**Calculated mean nearest-neighbour distance, density and maximum zone-centre phonon frequency without LO shift of crystals that contain nickel**

This report covers 8 crystals that contain nickel. Their mean nearest-neighbour distance, density and maximum zone-centre phonon frequency without LO shift were obtained from SevenNet-0 calculations carried out in SevenNet and are given in the following table.

| crystal | structure | mean nearest-neighbour distance (Å) | density (g/cm³) | max. phonon at Γ, no LO shift (cm⁻¹) |
|---|---|---|---|---|
| NiPt3Si4 | P2_1/m | 2.390 | 10.73 | 365.58 |
| Fe2CoNi | Cm | 2.444 | 8.64 | 277.33 |
| Co2Ni2SiGe | P3m1 | 2.355 | 8.31 | 334.78 |
| FeNi | P4/mmm | 2.510 | 8.42 | 283.74 |
| Ti2Al2NiCu2Pt | P-4m2 | 2.601 | 7.96 | 274.32 |
| InNi2Sb | Pmn2_1 | 2.588 | 8.87 | 207.01 |
| Mn2FeNi9 | P4/mmm | 2.502 | 8.57 | 289.94 |
| CoNiIrSi6 | P3m1 | 2.330 | 6.32 | 378.42 |

Of the crystals in the table, CoNiIrSi6 has the highest maximum zone-centre phonon frequency without LO shift, at 378.42 cm⁻¹, and InNi2Sb the lowest, at 207.01 cm⁻¹. Where the maximum zone-centre phonon frequency without LO shift is higher, the mean nearest-neighbour distance is usually smaller. NiPt3Si4 and Co2Ni2SiGe form an exception: the higher maximum zone-centre phonon frequency without LO shift belongs to NiPt3Si4 (365.58 cm⁻¹, compared with 334.78 cm⁻¹), whereas its mean nearest-neighbour distance (2.390 Å) is larger than that of Co2Ni2SiGe (2.355 Å). Taking separately the 3 crystals that contain silicon, one obtains a mean maximum zone-centre phonon frequency without LO shift of 359.59 cm⁻¹. The other crystals give a mean of 266.47 cm⁻¹.